I calculated the density of states near the Fermi level and work function of 15 films with (11-20) faces with r2SCAN. The program used was VASP 6.6.1. The results are collected in the table. The crystal structures had been relaxed with PBEsol before these calculations.

<table>
<tr><th>crystal</th><th>crystal structure</th><th>film</th><th>DOS within 0.2 eV of the Fermi level (states/eV per atom)</th><th>work function (eV)</th></tr>
<tr><td>In2Bi(11-20)</td><td>P-6m2</td><td>5.4 Å</td><td>0.39</td><td>4.002</td></tr>
<tr><td>TaMoN2(11-20)</td><td>P3m1</td><td>6.1 Å</td><td>0.37</td><td>3.750</td></tr>
<tr><td>CoCuPt(11-20)</td><td>P3m1</td><td>6.6 Å</td><td>0.61</td><td>4.694</td></tr>
<tr><td>ZrB2(11-20)</td><td>–</td><td>8 Å, Zr at the surface</td><td>0.39</td><td>3.988</td></tr>
<tr><td>CuAg(11-20)</td><td>P3m1</td><td>8.2 Å</td><td>0.27</td><td>4.195</td></tr>
<tr><td>FeNiPt(11-20)</td><td>P3m1</td><td>5.3 Å</td><td>0.78</td><td>4.620</td></tr>
<tr><td>ZrHfSe4(11-20)</td><td>R-3m</td><td>9.9 Å</td><td>0.10</td><td>4.878</td></tr>
<tr><td>AlNiCu2(11-20)</td><td>R-3m</td><td>3.9 Å</td><td>0.78</td><td>4.540</td></tr>
<tr><td>Ba2N(11-20)</td><td>R-3m</td><td>9.9 Å</td><td>0.40</td><td>2.143</td></tr>
<tr><td>CaMgSi4(11-20)</td><td>–</td><td>8 Å, Mg at the surface</td><td>0.29</td><td>4.688</td></tr>
<tr><td>LiSn2As2(11-20)</td><td>R-3m</td><td>8.0 Å</td><td>0.26</td><td>4.130</td></tr>
<tr><td>TaNbN(11-20)</td><td>P3m1</td><td>4.6 Å</td><td>0.66</td><td>3.481</td></tr>
<tr><td>Ge3C(11-20)</td><td>P3m1</td><td>3.6 Å</td><td>0.14</td><td>4.471</td></tr>
<tr><td>Ta3W2N5(11-20)</td><td>–</td><td>7 Å, W at the surface</td><td>0.50</td><td>4.901</td></tr>
<tr><td>NiPd2IrSi2(11-20)</td><td>P3m1</td><td>7.9 Å</td><td>0.51</td><td>4.818</td></tr>
</table>

AlNiCu2(11-20) and Ge3C(11-20) have nearly the same work function, 4.540 eV and 4.471 eV. Their density of states near the Fermi level, however, is clearly different: 0.78 states/eV per atom against 0.14 states/eV per atom. In this table, the work function and the density of states near the Fermi level are not clearly related.